Calculated maximum atomic spin moments of crystals of space group P-6m2

Calculations with WC in FLEUR supply the maximum atomic spin moments of the 11 crystals of space group P-6m2 shown below. Structural relaxation preceded these calculations and was carried out with PBE. Unlike the other columns, the mean atomic mass requires no calculation, being fixed by the formula.

| crystal | mean atomic mass (u) | max. spin moment of an atom (μB) |
|---|---|---|
| Co7Si4 | 47.7 | 0.821 |
| Ti6CoCu | 51.2 | 0.000 |
| Fe2CoNi | 57.3 | 2.402 |
| FeCo2 | 57.9 | 2.325 |
| Co2Cu | 60.5 | 1.693 |
| Fe7Ge4 | 61.9 | 2.328 |
| GaInCo2Cu2 | 71.6 | 1.098 |
| Co2Rh | 73.6 | 1.966 |
| Fe7Sn4 | 78.7 | 2.466 |
| TaCo6W | 89.8 | 0.000 |
| InTlCo2Cu2 | 94.0 | 1.291 |

Within this set of crystals, the maximum atomic spin moment shows no evident dependence on the mean atomic mass.